# Calculated density of states near the Fermi level, formation energy and mean nearest-neighbour distance of crystals that contain zirconium

The table below lists the density of states near the Fermi level, formation energy and mean nearest-neighbour distance of 12 crystals that contain zirconium, all calculated with PBE in SIESTA.

| crystal | structure | DOS within 0.2 eV of the Fermi level (states/eV per atom) | formation energy (eV/atom) | mean nearest-neighbour distance (Å) |
|---|---|---|---|---|
| ZrTaC2 | P4/mmm | 0.28 | -0.8407 | 2.29 |
| Zr5Al2C3 | R-3m | 0.29 | -0.7845 | 2.45 |
| ZrHfTi2Si4 | Pm | 0.30 | -0.8246 | 2.55 |
| ZrWN | P3m1 | 0.32 | -0.7567 | 2.18 |
| ZrHf3N4 | Pm-3m | 0.32 | -1.9178 | 2.28 |
| ZrCrN2 | P4/mmm | 0.37 | -1.2644 | 2.21 |
| Zr2Nb2ReW | C2/m | 0.64 | -0.1763 | 2.86 |
| ZrHfRe2W2 | Imm2 | 0.64 | -0.2781 | 2.82 |
| ZrNbCl6 | Fm-3m | 0.66 | -1.5408 | 2.44 |
| Zr6CO | P312 | 0.70 | -0.9560 | 2.28 |
| ZrHf | WC type | 0.91 | 0.0022 | 3.17 |
| Zr3Hf | P6_3/mmc | 0.93 | 0.0018 | 3.18 |

Of all the crystals here, Zr3Hf has the largest mean nearest-neighbour distance, at 3.18 Å, and ZrWN the smallest mean nearest-neighbour distance, at 2.18 Å. The mean nearest-neighbour distance and the formation energy move together for most of these crystals, a larger mean nearest-neighbour distance generally coming with a higher formation energy. One pair that breaks the pattern is ZrNbCl6 and ZrWN. Although ZrNbCl6 has a larger mean nearest-neighbour distance (2.44 Å, compared with 2.18 Å for ZrWN), its formation energy is lower (-1.5408 eV/atom, compared with -0.7567 eV/atom).